Here we look at 11 crystals of space group I4_1/amd. For each one, the elastic constant C11, transverse speed of sound and elastic constant C44 were calculated with MACE-MPA-0, using MACE.

| crystal | C11 (GPa) | transverse speed of sound (km/s) | C44 (GPa) |
|---|---|---|---|
| SnO2 | 234.4 | 2.678 | 32 |
| SrCrO4 | 93.3 | 2.087 | 20 |
| ZrO2 | 265.8 | 2.534 | 11 |
| Sc2N | 207.5 | 4.651 | 97 |
| LaNO4 | 123.6 | 2.113 | 28 |
| YScN2 | 362.4 | 5.043 | 117 |
| FeCu | 180.7 | 2.585 | 90 |
| HfSiO4 | 391.1 | 3.934 | 105 |
| HfGeO4 | 337.7 | 3.232 | 74 |
| LiInSe2 | 78.6 | 2.005 | 18 |
| ScSbO4 | 231.7 | 3.261 | 44 |

Of the crystals in the table, HfSiO4 has the highest elastic constant C11, at 391.1 GPa, and LiInSe2 has the lowest, at 78.6 GPa. There is a tendency here: the higher the elastic constant C11, the higher the transverse speed of sound. It does not hold for every pair. Not every pair follows this. The transverse speed of sound of ZrO2 (2.534 km/s) is lower than that of Sc2N (4.651 km/s), even though ZrO2 has a higher elastic constant C11, 265.8 GPa against 207.5 GPa.